Crystals of space group Cm: calculated Debye temperature, minimum optical phonon frequency and bulk modulus

Calculations with UPET 0.3.1 at the PET-OMat-S level yielded the Debye temperature, minimum optical phonon frequency and bulk modulus reported below for 10 crystals of space group Cm. The mean atomic mass given in the table follows from the composition alone and does not depend on the calculations.

| crystal | elastic Debye temperature (K) | mean atomic mass (u) | min. optical phonon at Γ (cm⁻¹) | bulk modulus (GPa) |
|---|---|---|---|---|
| YSc2Al3N6 | 718.06 | 28.7 | 108.16 | 167 |
| Co3NiRuSi10 | 455.82 | 41.2 | 83.79 | 157 |
| Li4SiGeSe6 | 229.36 | 50.2 | 49.54 | 29 |
| Si8GeSn3 | 317.09 | 54.5 | 21.80 | 54 |
| YInN2 | 476.62 | 57.9 | 92.61 | 150 |
| Ge13C3 | 370.60 | 61.3 | 47.81 | 73 |
| Si3Ge3Sn2 | 320.65 | 67.4 | 44.05 | 57 |
| MgMnTeSe | 279.00 | 71.5 | 45.43 | 55 |
| AlIn2As2P | 290.15 | 72.9 | 59.53 | 57 |
| Cu3Sn2Sb2 | 177.42 | 95.9 | 54.27 | 68 |

The Debye temperature is highest for YSc2Al3N6 (718.06 K) and lowest for Cu3Sn2Sb2 (177.42 K). The bulk modulus and the Debye temperature tend to increase together, so that crystals whose bulk modulus is higher mostly show a higher Debye temperature. This trend does not hold for every pair, however. Of Cu3Sn2Sb2 and Si8GeSn3, Cu3Sn2Sb2 has the higher bulk modulus (68 GPa against 54 GPa), yet its Debye temperature (177.42 K) is lower than that of Si8GeSn3 (317.09 K). These calculations do not establish that all of the crystals can be made. Some of them exist only on paper.